Listed below are the calculated volume per atom and Young's modulus of 18 crystals that contain molybdenum. The calculations were done with PBE in the unnamed code. Whether all of these crystals can be made is not something these calculations show, and some exist only on paper.

```
crystal       structure  volume per atom (Å³)  Young's modulus (GPa)
W2MoSn6            C222                  19.9                  174.3
Ta3Mo             Fm-3m                  17.5                  174.6
WMo2Sn6            C222                  19.9                  177.1
V2Mo        cubic Laves                  14.3                  207.0
MoSb          CsCl type                  18.3                  217.8
Na3WMo2O6          C2/m                  10.7                  224.5
Ti2NbRu4Mo         Pmmm                  15.0                  240.9
W2MoO9             Cmmm                  15.3                  271.8
NbWMo2          Heusler                  16.3                  288.9
Mo3Si             Pm-3n                  14.8                  331.9
Co6MoSi6         P6/mmm                  11.6                  341.0
W5Mo2              Fmmm                  16.0                  358.6
WMoSi3Ge           Amm2                  14.1                  401.2
Ta3Mo2C5           Immm                  10.9                  486.3
NbMoN2            P-3m1                  10.5                  512.8
NbMo3N4            C2/m                  10.3                  516.5
WMo3N4            P-6m2                  10.1                  533.5
NbMo3C2N2          P3m1                  10.5                  539.2
```

Looking down the table, one sees that the volume per atom mostly runs opposite to the Young's modulus: crystals with a higher Young's modulus usually have a smaller volume per atom. A comparison of W5Mo2 with Na3WMo2O6 runs against this tendency: W5Mo2 has a higher Young's modulus (358.6 GPa against 224.5 GPa), and yet its volume per atom, 16.0 Å³, is larger than the 10.7 Å³ of Na3WMo2O6. Averaged over the 4 crystals that contain nitrogen, the volume per atom is 10.3 Å³. For the others, the mean is 15.3 Å³.